Crystals of space group R-3c that contain oxygen: calculated density and mean nearest-neighbour distance

I calculated the density and mean nearest-neighbour distance of 14 crystals of space group R-3c that contain oxygen with PET-OMat-S in UPET and list the results in the table below. The mean atomic mass in the table is not a result of the calculations but follows directly from each formula.

| crystal | density (g/cm³) | mean atomic mass (u) | mean nearest-neighbour distance (Å) |
|---|---|---|---|
| Gd2O3 | 7.738 | 72.5 | 2.29 |
| Sr3MgPtO6 | 6.258 | 52.6 | 2.18 |
| SrSnO3 | 6.123 | 50.9 | 2.17 |
| PrTiO3 | 6.343 | 47.4 | 2.10 |
| TaAgO3 | 9.002 | 67.4 | 2.10 |
| YCrO3 | 5.450 | 37.8 | 2.04 |
| Mn2O3 | 4.846 | 31.6 | 2.03 |
| TaCuO3 | 8.612 | 58.5 | 2.01 |
| GdAlO3 | 7.295 | 46.4 | 1.99 |
| DyAlO3 | 7.633 | 47.5 | 1.97 |
| TeO3 | 5.997 | 43.9 | 1.95 |
| TiBO3 | 3.679 | 21.3 | 1.53 |
| VBO3 | 3.877 | 21.9 | 1.52 |
| GaBO3 | 4.779 | 25.7 | 1.51 |

Gd2O3 shows the largest mean nearest-neighbour distance in the table, 2.29 Å, while GaBO3 shows the smallest, 1.51 Å. I observe a tendency for the mean nearest-neighbour distance to increase along with the mean atomic mass, with some exceptions. An exception: DyAlO3 has a higher mean atomic mass than YCrO3 (47.5 u against 37.8 u), yet its mean nearest-neighbour distance of 1.97 Å is smaller than the 2.04 Å of YCrO3.